Crystals that contain chlorine: density and mean nearest-neighbour distance

Calculated with r2SCAN in VASP, the density and mean nearest-neighbour distance of 8 crystals that contain chlorine are listed here.

```
crystal,structure,density (g/cm³),mean nearest-neighbour distance (Å)
K2InCuCl6,Fm-3m,3.088,2.6983
KSrCl3,P4/mbm,2.336,2.9435
AuCl,wurtzite,8.474,2.3198
Rb2SnCl6,Fm-3m,3.186,2.7015
LaSCl,P4/nmm,4.151,2.8277
Bi2Cl5F,I4/mmm,3.545,2.5400
InAgAsCl,P3m1,4.925,2.5537
Tl2SnCl6,Fm-3m,4.913,2.6862
```

Mean nearest-neighbour distance and density tend to move in opposite directions in this table. LaSCl and K2InCuCl6 go against this tendency. The mean nearest-neighbour distance of LaSCl is 2.8277 Å and that of K2InCuCl6 is 2.6983 Å, but the density of LaSCl, 4.151 g/cm³, is higher than that of K2InCuCl6, 3.088 g/cm³. The largest mean nearest-neighbour distance is that of KSrCl3, at 2.9435 Å, and the smallest is that of AuCl, at 2.3198 Å.